We calculated the density of states near the Fermi level and surface energy of 16 films with (11-20) faces at the PBE level with GPAW. The values are listed in the table below.

```
crystal         crystal structure   film  DOS within 0.2 eV of the Fermi level (states/eV per atom)  surface energy (J/m²)
TaNbC2(11-20)               P-6m2  5.6 Å                                                      0.266                    2.1
AgAu(11-20)               WC type  8.7 Å                                                      0.341                    1.0
GeSn2Pb(11-20)               P3m1  6.9 Å                                                      0.350                    0.3
CaSi2(11-20)            CdI2 type  7.8 Å                                                      0.376                    0.8
PdTeSe(11-20)                P3m1  7.8 Å                                                      0.525                    0.6
ZrWC(11-20)                  P3m1  4.7 Å                                                      0.622                    2.6
CoPtSeO(11-20)                R3m  7.9 Å                                                      0.648                    0.5
ZnNiSe2(11-20)               R-3m  7.2 Å                                                      0.731                    0.5
LuSi2(11-20)               P6/mmm  4.1 Å                                                      0.765                    0.9
Ti2BrN(11-20)               P-6m2  9.3 Å                                                      0.813                    0.3
TiMoN2(11-20)               P-6m2  4.3 Å                                                      0.822                    2.1
NbMoN2(11-20)            P6_3/mmc  4.4 Å                                                      0.832                    2.6
LiPt(11-20)               WC type  4.1 Å                                                      0.878                    1.5
ZnCuSe2(11-20)                R3m  4.0 Å                                                      0.913                    0.3
ZrTiGe2(11-20)               R-3m  3.8 Å                                                      0.919                    1.7
Co2PBr(11-20)               P-6m2  9.8 Å                                                      0.922                    0.5
```

Within this set, the surface energy shows no systematic dependence on the density of states near the Fermi level. A similar density of states near the Fermi level does not imply a similar surface energy: ZnCuSe2(11-20) and ZrTiGe2(11-20) have a density of states near the Fermi level of 0.913 states/eV per atom and 0.919 states/eV per atom respectively, whereas their surface energies are 0.3 J/m² and 1.7 J/m². Taking the 3 entries that contain titanium separately, we obtain a mean density of states near the Fermi level of 0.851 states/eV per atom, against 0.628 states/eV per atom for the rest of the table. The density of states near the Fermi level ranges from 0.266 states/eV per atom for TaNbC2(11-20) to 0.922 states/eV per atom for Co2PBr(11-20).